### Calculated maximum shift of a host atom and outward shift of the neighbours for nitrogen vacancies in crystals that contain nitrogen

Calculated here with GFN1-xTB in tblite 0.8.0: maximum shift of a host atom and outward shift of the neighbours of 8 nitrogen vacancies in crystals that contain nitrogen, one row per crystal.

| crystal | crystal structure | defect | max. shift of a host atom (Å) | mean outward shift of neighbours (Å) |
|---|---|---|---|---|
| V2N | P-31m | N vacancy (site 2 of 2), cell of 26 atoms | 0.06 | −0.05 |
| B5As2N3 | R3m | N vacancy (site 3 of 3), cell of 39 atoms | 1.61 | −1.61 |
| Hf2Ti6CN7 | I4/mmm | N vacancy (site 1 of 3), cell of 31 atoms | 0.10 | −0.05 |
| Ti2CN | P4/mmm | N vacancy, +1% biaxial strain in the (001) plane, cell of 31 atoms | 0.05 | −0.02 |
| Ti4CN3 | R-3m | N vacancy (site 1 of 2), cell of 31 atoms | 0.05 | −0.03 |
| Ti4C3N | R-3m | N vacancy, cell of 31 atoms | 0.02 | 0.00 |
| Ti2VCN2 | P3m1 | N vacancy (next to 3 Ti and 3 V), cell of 23 atoms | 0.10 | −0.05 |
| ZrTi4N5 | I4/m | N vacancy (next to 5 Ti and 1 Zr), cell of 29 atoms | 0.13 | −0.06 |

Set side by side, maximum shift of a host atom and outward shift of the neighbours mostly run against each other, a larger maximum shift of a host atom going with a smaller outward shift of the neighbours. Among the 5 crystals that contain carbon, the mean maximum shift of a host atom comes to 0.06 Å, while the others have a mean of 0.60 Å.